### Calculated density and volume per atom of crystals that contain molybdenum

All of the numbers in the following table come from calculations with PBEsol, run in GPAW. They give the density and volume per atom of 9 crystals that contain molybdenum.

| crystal | structure | density (g/cm³) | volume per atom (Å³) |
|---|---|---|---|
| WMoSi4 | P2_1/m | 8.12 | 13.4 |
| TiV4Mo | F-43m | 6.82 | 14.1 |
| TiMoSi2 | Pmn2_1 | 5.83 | 14.2 |
| Re2MoO9 | Cmmm | 5.82 | 14.6 |
| Nb3Co2Mo | Fmm2 | 9.29 | 14.7 |
| NbMo3 | Pm-3n | 9.80 | 16.1 |
| TiTa3Mo4 | Cmm2 | 12.48 | 16.2 |
| Al2Mo | P4/mmm | 4.43 | 18.7 |
| HfMoSe4 | Cmmm | 7.10 | 23.0 |

Of all the crystals listed, TiTa3Mo4 has the highest density (12.48 g/cm³) and Al2Mo the lowest (4.43 g/cm³). For these crystals, the volume per atom varies without any clear link to the density. To find the density, we divide the mean atomic mass by the volume per atom. With the mass in u and the volume in Å³, this ratio is multiplied by 1.6605 to turn it into g/cm³.